We calculate mean nearest-neighbour distance and basal-plane lattice thermal conductivity at 300 K for 7 crystals that contain molybdenum with rVV10, using the unnamed code, and list them below. The calculations do not produce the mean atomic mass. The formula determines it.

| crystal | structure | mean atomic mass (u) | mean nearest-neighbour distance (Å) | basal-plane lattice thermal conductivity at 300 K (W/(m K)) |
|---|---|---|---|---|
| MoTe2 | R3m | 117.05 | 2.7653 | 19 |
| MoTe2 | P6_3mc | 117.05 | 2.7656 | 18 |
| MoSe2 | R3m | 84.63 | 2.5694 | 38 |
| MoSe2 | P6_3/mmc | 84.63 | 2.5692 | 39 |
| MoSeS | P-3m1 | 68.99 | 2.5032 | 51 |
| MoSeS | P-6m2 | 68.99 | 2.5033 | 53 |
| MoS2 | P6_3/mmc | 53.36 | 2.4353 | 80 |

Sorting by basal-plane lattice thermal conductivity at 300 K roughly reverses the order by mean atomic mass: the higher the basal-plane lattice thermal conductivity at 300 K, the lower the mean atomic mass, on the whole. Of the crystals listed, 3 contain sulfur. Their mean basal-plane lattice thermal conductivity at 300 K is 61 W/(m K), that of the others 28 W/(m K). The basal-plane lattice thermal conductivity at 300 K is highest for MoS2, at 80 W/(m K), and lowest for MoTe2 (P6_3mc), at 18 W/(m K).